Using UPET with PET-OMAD-S, we obtained the volume per atom and Young's modulus of 16 crystals of two elements, listed in the table below.

```json
[
  {"crystal": "PdIr", "structure": "WC type", "volume per atom (Å³)": 14.28, "Young's modulus (GPa)": 255.39},
  {"crystal": "Nb2Ag", "structure": "Fmmm", "volume per atom (Å³)": 17.16, "Young's modulus (GPa)": 111.32},
  {"crystal": "Al5Ag3", "structure": "P4/mmm", "volume per atom (Å³)": 16.25, "Young's modulus (GPa)": 63.59},
  {"crystal": "BaPt2", "structure": "cubic Laves", "volume per atom (Å³)": 20.62, "Young's modulus (GPa)": 117.29},
  {"crystal": "IrPb", "structure": "R-3m", "volume per atom (Å³)": 19.36, "Young's modulus (GPa)": 67.47},
  {"crystal": "ScN", "structure": "zinc blende", "volume per atom (Å³)": 14.16, "Young's modulus (GPa)": 131.97},
  {"crystal": "HfTi", "structure": "P4/mmm", "volume per atom (Å³)": 19.13, "Young's modulus (GPa)": 74.38},
  {"crystal": "ScRh", "structure": "CsCl type", "volume per atom (Å³)": 16.13, "Young's modulus (GPa)": 134.75},
  {"crystal": "InTe", "structure": "Immm", "volume per atom (Å³)": 28.96, "Young's modulus (GPa)": 55.68},
  {"crystal": "Mg2Sb", "structure": "I4/mmm", "volume per atom (Å³)": 23.13, "Young's modulus (GPa)": 45.19},
  {"crystal": "InP", "structure": "zinc blende", "volume per atom (Å³)": 25.42, "Young's modulus (GPa)": 81.32},
  {"crystal": "SiSn", "structure": "zinc blende", "volume per atom (Å³)": 26.91, "Young's modulus (GPa)": 76.88},
  {"crystal": "LaTe", "structure": "rock salt", "volume per atom (Å³)": 32.61, "Young's modulus (GPa)": 41.69},
  {"crystal": "InSb7", "structure": "Im-3m", "volume per atom (Å³)": 25.91, "Young's modulus (GPa)": 40.91},
  {"crystal": "BaS", "structure": "rock salt", "volume per atom (Å³)": 31.94, "Young's modulus (GPa)": 60.74},
  {"crystal": "SiC", "structure": "R-3m", "volume per atom (Å³)": 10.86, "Young's modulus (GPa)": 366.19}
]
```

At the top of the volume per atom range stands LaTe with 32.61 Å³. At the bottom stands SiC with 10.86 Å³. The Young's modulus and the volume per atom tend to move in opposite directions. Where the Young's modulus is higher, the volume per atom is mostly smaller. Compare BaPt2 and Al5Ag3: the Young's modulus is 117.29 GPa for BaPt2 and 63.59 GPa for Al5Ag3, while the volume per atom is 20.62 Å³ and 16.25 Å³. Against the tendency, the volume per atom of BaPt2 is larger. InP and IrPb do not follow the tendency either. InP reaches the higher Young's modulus of the two (81.32 GPa against 67.47 GPa), yet its volume per atom (25.42 Å³) is larger than that of IrPb (19.36 Å³). The mean volume per atom is 26.76 Å³ for the 3 crystals that contain indium and 20.20 Å³ for the remaining ones.